# Computed density of states near the Fermi level, surface energy and mean nearest-neighbour distance: films with (100) faces

For 6 films with (100) faces, the density of states near the Fermi level, surface energy and mean nearest-neighbour distance were calculated with r2SCAN. The calculations were run in the unnamed plane-wave code, and the results are collected in the table.

```
crystal        crystal structure    film  DOS within 0.2 eV of the Fermi level (states/eV per atom)  surface energy (J/m²)  mean nearest-neighbour distance (Å)
TiWO4(100)                  Pmma   3.9 Å                                                       0.15                    0.8                                 1.85
LaNiBP(100)               P4/nmm  10.1 Å                                                       0.39                    1.2                                 2.16
CoAuSi2(100)              Pmn2_1   5.2 Å                                                       0.44                    1.4                                 2.26
WO2(100)                  rutile   5.0 Å                                                       0.49                    2.0                                 1.94
Hf2TaSi2(100)             P4/mbm  13.6 Å                                                       0.63                    2.8                                 2.57
VNi2(100)                   Immm   7.5 Å                                                       0.98                    2.9                                 2.38
```

Among the listed crystals, the density of states near the Fermi level is highest for VNi2(100), at 0.98 states/eV per atom, and lowest for TiWO4(100), at 0.15 states/eV per atom. Sorted by surface energy or by density of states near the Fermi level, the crystals stand in exactly the same order.